Films with (010) faces: work function and mean nearest-neighbour distance

We calculate the work function and mean nearest-neighbour distance of 14 films with (010) faces with LDA, using SIESTA, and collect the results in the table below.

| crystal | crystal structure | film | work function (eV) | mean nearest-neighbour distance (Å) |
|---|---|---|---|---|
| PdBiSb(010) | P-1 | 10.9 Å | 4.48 | 2.7440 |
| TaNbMo2(010) | – | 9 Å, Nb at the surface | 4.31 | 2.7000 |
| Ga2GeSn3(010) | – | 8 Å, Ga at the surface | 4.06 | 2.6986 |
| Ti2Cr3Mo5(010) | – | 11 Å, Ti at the surface | 4.47 | 2.5652 |
| Ga(010) | Cmce | 15.3 Å | 4.72 | 2.5457 |
| Pd3Ir(010) | P2_1/m | 3.9 Å | 5.42 | 2.5289 |
| CrMo(010) | – | 11 Å, Cr at the surface | 4.48 | 2.4975 |
| FeNiPd(010) | Imm2 | 5.3 Å | 4.62 | 2.4492 |
| Cu2GeSe3(010) | Imm2 | 11.9 Å | 4.90 | 2.3426 |
| NiPtSi2(010) | Pmc2_1 | 17.6 Å | 4.79 | 2.3033 |
| CoNiSi2(010) | Pmn2_1 | 15.6 Å | 4.96 | 2.2433 |
| Zr3CN2(010) | Immm | 9.3 Å | 2.63 | 2.1965 |
| ZrHf3O8(010) | Cmmm | 3.5 Å | 5.92 | 2.0239 |
| Ta2VCN2(010) | Amm2 | 8.9 Å | 4.06 | 1.9445 |

For mean nearest-neighbour distance, the values run between 1.9445 Å for Ta2VCN2(010) and 2.7440 Å for PdBiSb(010). The mean nearest-neighbour distance does not follow the work function in any clear way here.